For each of 11 crystals of space group Pm-3m that contain carbon, the table gives the transverse speed of sound, lattice parameter a and shear modulus, computed with r2SCAN using the VASP code.

```
crystal  transverse speed of sound (km/s)   a (Å)  shear modulus (GPa)
Sc3PbC                                3.6  4.5539                   82
HfV3C4                                5.1  4.2930                  204
TaMo3C4                               4.3  4.3894                  184
Sc3AlC                                5.3  4.5095                   90
Sc3InC                                4.4  4.5502                   89
Nb4CN3                                4.4  4.4284                  160
Ti4C3N                                6.4  4.3056                  209
ZrV3C4                                5.7  4.3138                  195
Hf3VC4                                4.2  4.5353                  196
Sc3TlC                                3.8  4.5436                   89
Ta4C3N                                3.9  4.4517                  218
```

A larger lattice parameter a tends to go with a lower shear modulus in this table. One pair that breaks the pattern is Hf3VC4 and Nb4CN3. Although Hf3VC4 has a larger lattice parameter a (4.5353 Å, compared with 4.4284 Å for Nb4CN3), its shear modulus is higher (196 GPa, compared with 160 GPa). A further exception comes from Ta4C3N and ZrV3C4. The lattice parameter a of Ta4C3N is larger, 4.4517 Å compared with 4.3138 Å, but its shear modulus of 218 GPa is higher than the 195 GPa found for ZrV3C4. With a lattice parameter a of 4.5353 Å, Hf3VC4 nearly matches Sc3TlC at 4.5436 Å, yet the two part company on shear modulus, with 196 GPa and 89 GPa.